Crystals of space group C2/m, with density, volume per atom and formation energy

This table holds calculated density, volume per atom and formation energy for 9 crystals of space group C2/m. The method is r2SCAN, and the program is the unnamed code. Unlike the other columns, the mean atomic mass is taken from the formula alone.

| crystal | density (g/cm³) | volume per atom (Å³) | mean atomic mass (u) | formation energy (eV/atom) |
|---|---|---|---|---|
| TiMo2SnTe8 | 6.5 | 29.4 | 114.9 | -0.2658 |
| In3Sn | 7.2 | 26.7 | 115.8 | 0.0553 |
| GaInSe3 | 5.6 | 25.0 | 84.3 | -0.5409 |
| Cd3Se2S | 6.6 | 22.1 | 87.9 | -0.6816 |
| TaNb4Ru5 | 11.1 | 15.8 | 105.8 | -0.3471 |
| Co4IrSi10 | 6.0 | 13.0 | 47.3 | -0.4279 |
| MgP2O6 | 3.0 | 11.2 | 20.2 | -2.3440 |
| CoNiMo6B6 | 8.8 | 10.2 | 54.2 | -0.5046 |
| TiMoN2 | 7.3 | 9.8 | 43.0 | -1.1169 |

Crystals with a higher formation energy mostly have a higher mean atomic mass too. Co4IrSi10 and Cd3Se2S go against this. Co4IrSi10 has the higher formation energy, -0.4279 eV/atom to -0.6816 eV/atom, while its mean atomic mass of 47.3 u is lower than the 87.9 u of Cd3Se2S.